Elastic constants C44 of crystals of space group P4/mmm

I calculated the elastic constants C44 of 8 crystals of space group P4/mmm with PET-OMat-S in UPET, and the table below lists the results. The column with mean atomic mass is taken from the formula, not from any calculation.

| crystal | mean atomic mass (u) | C44 (GPa) |
|---|---|---|
| HfNbSiC | 77.9 | 48.14 |
| Mn3Ni8Pt | 69.1 | 130.93 |
| TiNbRu2 | 85.7 | 83.64 |
| SnPbTeS | 121.4 | 11.21 |
| SrHfBi2Sb4 | 146.4 | 12.01 |
| Ta3Si5 | 85.4 | 49.81 |
| Al3Cu2Ir | 66.7 | 93.02 |
| Hg4As2S | 140.6 | 7.66 |

- Of all entries, Mn3Ni8Pt comes out with the highest elastic constant C44 (130.93 GPa), while Hg4As2S has the lowest (7.66 GPa).
- There is a tendency for the elastic constant C44 to be lower in crystals whose mean atomic mass is higher, but it does not hold for every pair.
- TiNbRu2 does not fit this: its mean atomic mass is higher than that of HfNbSiC (85.7 u against 77.9 u), yet its elastic constant C44 is higher (83.64 GPa against 48.14 GPa).